This brief covers 16 silicon vacancies in crystals that contain carbon. Their outward shift of the neighbours and maximum shift of a host atom were calculated with PET-MAD-S 1.6, run in UPET.

| crystal | crystal structure | defect | mean outward shift of neighbours (Å) | max. shift of a host atom (Å) |
|---|---|---|---|---|
| WSi4C5 | R3m | Si vacancy (site 2 of 4), cell of 39 atoms | 0.216 | 0.24 |
| SiC | P6_3mc | Si vacancy (site 2 of 3), cell of 47 atoms | 0.226 | 0.25 |
| TaSiC2 | P3m1 | Si vacancy, cell of 35 atoms | 0.288 | 0.30 |
| Si4GeSn2C5 | P3m1 | Si vacancy (site 1 of 4), cell of 35 atoms | -0.031 | 0.39 |
| Si2GeC | Pmn2_1 | Si vacancy (4-fold site), cell of 31 atoms | 0.299 | 0.40 |
| Si15C | Amm2 | Si vacancy (site 5 of 11), cell of 31 atoms | 0.100 | 0.42 |
| Si3C | P-4m2 | Si vacancy (next to 4 Si), cell of 31 atoms | -0.239 | 0.43 |
| Si4GeC2 | R3m | Si vacancy (site 4 of 8), cell of 41 atoms | 0.054 | 0.45 |
| SnGeSiC | R3m | Si vacancy, −2% biaxial strain in the (0001) plane, cell of 27 atoms | 0.088 | 0.47 |
| Si9C | I-4m2 | Si vacancy (site 5 of 5), cell of 49 atoms | -0.359 | 0.48 |
| Si6GeSn3C2 | P3 | Si vacancy (site 2 of 2), cell of 35 atoms | 0.430 | 0.49 |
| Si2Ge3C | Cm | Si vacancy (next to 2 C), cell of 35 atoms | 0.500 | 0.50 |
| Si7C | C2/m | Si vacancy (site 1 of 7), cell of 31 atoms | 0.083 | 0.55 |
| Si5Ge2C | Pm | Si vacancy (site 3 of 5), cell of 31 atoms | 0.233 | 0.63 |
| Si4GeC3 | P-43m | Si vacancy, cell of 31 atoms | -0.415 | 1.65 |
| Si2Ge5C5 | Pm | Si vacancy (3-fold site), cell of 23 atoms | 0.000 | 1.99 |

In this table the maximum shift of a host atom and the outward shift of the neighbours show no clear relation. The outward shift of the neighbours of the Si vacancy in Si2Ge3C is the largest in the table, at 0.500 Å, and that of the Si vacancy in Si4GeC3 the smallest, at -0.415 Å.